The table below covers 18 crystals that contain cadmium. Its columns give the maximum zone-centre phonon frequency without LO shift, isotopically pure lattice thermal conductivity at 300 K and mean nearest-neighbour distance. None of these values was measured. They come from r2SCAN calculations in the unnamed plane-wave code. The mean atomic mass is listed for comparison. It is worked out from the formula alone.

```json
[
  {"crystal": "Zn2CdO3", "structure": "P3m1", "max. phonon at Γ, no LO shift (cm⁻¹)": 581.64, "lattice thermal conductivity at 300 K, single isotopes (W/(m K))": 10.83, "mean atomic mass (u)": 48.53, "mean nearest-neighbour distance (Å)": 1.99},
  {"crystal": "ZnCdO2", "structure": "Pmn2_1", "max. phonon at Γ, no LO shift (cm⁻¹)": 542.53, "lattice thermal conductivity at 300 K, single isotopes (W/(m K))": 9.85, "mean atomic mass (u)": 52.45, "mean nearest-neighbour distance (Å)": 2.02},
  {"crystal": "BeCdTeSe", "structure": "Pmm2", "max. phonon at Γ, no LO shift (cm⁻¹)": 458.33, "lattice thermal conductivity at 300 K, single isotopes (W/(m K))": 8.84, "mean atomic mass (u)": 82.00, "mean nearest-neighbour distance (Å)": 2.45},
  {"crystal": "MgCdS2", "structure": "I-42d", "max. phonon at Γ, no LO shift (cm⁻¹)": 349.62, "lattice thermal conductivity at 300 K, single isotopes (W/(m K))": 8.58, "mean atomic mass (u)": 50.21, "mean nearest-neighbour distance (Å)": 2.47},
  {"crystal": "Zn3CdSe4", "structure": "Pmm2", "max. phonon at Γ, no LO shift (cm⁻¹)": 222.46, "lattice thermal conductivity at 300 K, single isotopes (W/(m K))": 8.05, "mean atomic mass (u)": 78.05, "mean nearest-neighbour distance (Å)": 2.48},
  {"crystal": "Zn3CdSe4", "structure": "P-4m2", "max. phonon at Γ, no LO shift (cm⁻¹)": 230.64, "lattice thermal conductivity at 300 K, single isotopes (W/(m K))": 8.00, "mean atomic mass (u)": 78.05, "mean nearest-neighbour distance (Å)": 2.48},
  {"crystal": "Zn2CdSe3", "structure": "P3m1", "max. phonon at Γ, no LO shift (cm⁻¹)": 238.84, "lattice thermal conductivity at 300 K, single isotopes (W/(m K))": 6.03, "mean atomic mass (u)": 80.01, "mean nearest-neighbour distance (Å)": 2.48},
  {"crystal": "Mg2CdSeS2", "structure": "Cmc2_1", "max. phonon at Γ, no LO shift (cm⁻¹)": 344.61, "lattice thermal conductivity at 300 K, single isotopes (W/(m K))": 7.25, "mean atomic mass (u)": 50.69, "mean nearest-neighbour distance (Å)": 2.49},
  {"crystal": "ZnCd5S6", "structure": "P3m1", "max. phonon at Γ, no LO shift (cm⁻¹)": 325.67, "lattice thermal conductivity at 300 K, single isotopes (W/(m K))": 8.03, "mean atomic mass (u)": 68.32, "mean nearest-neighbour distance (Å)": 2.49},
  {"crystal": "Mg2ZnCdSe4", "structure": "P3m1", "max. phonon at Γ, no LO shift (cm⁻¹)": 321.32, "lattice thermal conductivity at 300 K, single isotopes (W/(m K))": 6.90, "mean atomic mass (u)": 67.79, "mean nearest-neighbour distance (Å)": 2.54},
  {"crystal": "CdSnAsP", "structure": "I2_12_12_1", "max. phonon at Γ, no LO shift (cm⁻¹)": 323.76, "lattice thermal conductivity at 300 K, single isotopes (W/(m K))": 12.28, "mean atomic mass (u)": 84.25, "mean nearest-neighbour distance (Å)": 2.57},
  {"crystal": "Mg5CdS6", "structure": "C2/m", "max. phonon at Γ, no LO shift (cm⁻¹)": 337.67, "lattice thermal conductivity at 300 K, single isotopes (W/(m K))": 4.66, "mean atomic mass (u)": 35.52, "mean nearest-neighbour distance (Å)": 2.59},
  {"crystal": "ZnCd5Se6", "structure": "P3m1", "max. phonon at Γ, no LO shift (cm⁻¹)": 223.86, "lattice thermal conductivity at 300 K, single isotopes (W/(m K))": 4.79, "mean atomic mass (u)": 91.77, "mean nearest-neighbour distance (Å)": 2.60},
  {"crystal": "MgCd2Se3", "structure": "P3m1", "max. phonon at Γ, no LO shift (cm⁻¹)": 315.52, "lattice thermal conductivity at 300 K, single isotopes (W/(m K))": 5.75, "mean atomic mass (u)": 81.01, "mean nearest-neighbour distance (Å)": 2.61},
  {"crystal": "Cd2HgSe3", "structure": "P3m1", "max. phonon at Γ, no LO shift (cm⁻¹)": 187.88, "lattice thermal conductivity at 300 K, single isotopes (W/(m K))": 1.61, "mean atomic mass (u)": 110.39, "mean nearest-neighbour distance (Å)": 2.66},
  {"crystal": "ZnCd4Te3Se2", "structure": "R3m", "max. phonon at Γ, no LO shift (cm⁻¹)": 215.34, "lattice thermal conductivity at 300 K, single isotopes (W/(m K))": 3.86, "mean atomic mass (u)": 105.58, "mean nearest-neighbour distance (Å)": 2.67},
  {"crystal": "Cd4HgTe3Se2", "structure": "R3m", "max. phonon at Γ, no LO shift (cm⁻¹)": 184.12, "lattice thermal conductivity at 300 K, single isotopes (W/(m K))": 1.66, "mean atomic mass (u)": 119.10, "mean nearest-neighbour distance (Å)": 2.73},
  {"crystal": "ZnCd5Te6", "structure": "P3m1", "max. phonon at Γ, no LO shift (cm⁻¹)": 182.22, "lattice thermal conductivity at 300 K, single isotopes (W/(m K))": 3.96, "mean atomic mass (u)": 116.09, "mean nearest-neighbour distance (Å)": 2.79}
]
```

In most cases a larger mean nearest-neighbour distance goes with a lower isotopically pure lattice thermal conductivity at 300 K. CdSnAsP and Zn3CdSe4 (Pmm2) break the pattern. CdSnAsP has the larger mean nearest-neighbour distance, at 2.57 Å against 2.48 Å. Its isotopically pure lattice thermal conductivity at 300 K, 12.28 W/(m K), is higher than the 8.05 W/(m K) of Zn3CdSe4 (Pmm2). Look at ZnCd5S6 8.03 W/(m K), ZnCd5Se6 4.79 W/(m K), ZnCd5Te6 3.96 W/(m K). One element goes down the group, and the isotopically pure lattice thermal conductivity at 300 K drops step by step. The highest isotopically pure lattice thermal conductivity at 300 K belongs to CdSnAsP (12.28 W/(m K)). The lowest isotopically pure lattice thermal conductivity at 300 K belongs to Cd2HgSe3 (1.61 W/(m K)). Here is a pair with almost the same mean nearest-neighbour distance: Mg2ZnCdSe4 at 2.54 Å, CdSnAsP at 2.57 Å. The isotopically pure lattice thermal conductivity at 300 K tells them apart. It is 6.90 W/(m K) for Mg2ZnCdSe4 and 12.28 W/(m K) for CdSnAsP.